## Calculated volume per atom, band gap and density for crystals that contain titanium

The table below lists volume per atom, band gap and density for 8 crystals that contain titanium, calculated with PBE+U in Quantum ESPRESSO.

| crystal | structure | volume per atom (Å³) | band gap (eV) | density (g/cm³) |
|---|---|---|---|---|
| Ba2HfTiO6 | Fm-3m | 13.969 | 2.7 | 7.1 |
| Ba2TiSnO6 | P4mm | 14.061 | 2.1 | 6.3 |
| Sr2HfTiO6 | Fm-3m | 13.242 | 2.8 | 6.2 |
| Sr2TiSnO6 | Fm-3m | 13.103 | 2.9 | 5.5 |
| NaTi2BiO6 | P4mm | 13.513 | 2.9 | 5.2 |
| KLaTi2O6 | Fm-3m | 12.215 | 2.1 | 5.0 |
| TiO2 | rutile | 10.736 | 2.1 | 4.1 |
| Li2TiSiO5 | P4/nmm | 10.509 | 3.6 | 3.0 |

There is no clear link between band gap and volume per atom in this set.

These results say nothing about whether every one of these crystals can actually be made, and some are known only from calculations.